This table holds the density, elastic constant C13 and elastic constant C11 of 13 crystals of four elements. All values were computed in UPET 0.3.1 at the PET-OMAD-S level.

```
crystal              density (g/cm³)  C13 (GPa)  C11 (GPa)
TaWMo3N5 (P3m1)                11.89      245.3     515.21
Ti2TaNbRu4 (P4/mmm)            10.82      190.7     333.82
ZrTa3Si4C8 (I-4m2)              7.04      148.4     329.99
Zr3Hf3WN7 (I4mm)               11.42      112.2     429.13
CaTiPN (R3m)                    3.82       96.9     175.97
Lu2Pt2BiSb (R3m)               12.79       67.2     165.17
Cu2HgSiSe4 (I-42m)              6.33       57.8      87.83
Cd3Sn3B2C2 (P-6m2)              7.02       54.5     144.46
LuZnAlC2 (P-4m2)                7.00       42.9     273.99
Ga5BSb2N4 (P3m1)                6.12       39.0     191.66
MgCd2SeS2 (P3m1)                4.32       38.8      81.76
BeCd2Te2Se (P3m1)               5.58       34.5      55.65
SrMg2ZnIn (I4mm)                4.16       30.6      39.17
```

The density is highest for Lu2Pt2BiSb (12.79 g/cm³) and lowest for CaTiPN (3.82 g/cm³). Sorting by elastic constant C13 roughly sorts by density as well, in the same direction. Compare CaTiPN and LuZnAlC2: the elastic constant C13 is 96.9 GPa for CaTiPN and 42.9 GPa for LuZnAlC2, while the density is 3.82 g/cm³ and 7.00 g/cm³. So here the higher elastic constant C13 goes with the lower density. Split by whether they contain tantalum, the crystals give mean densities of 9.92 g/cm³ (the 3 that do) and 6.86 g/cm³ (the rest).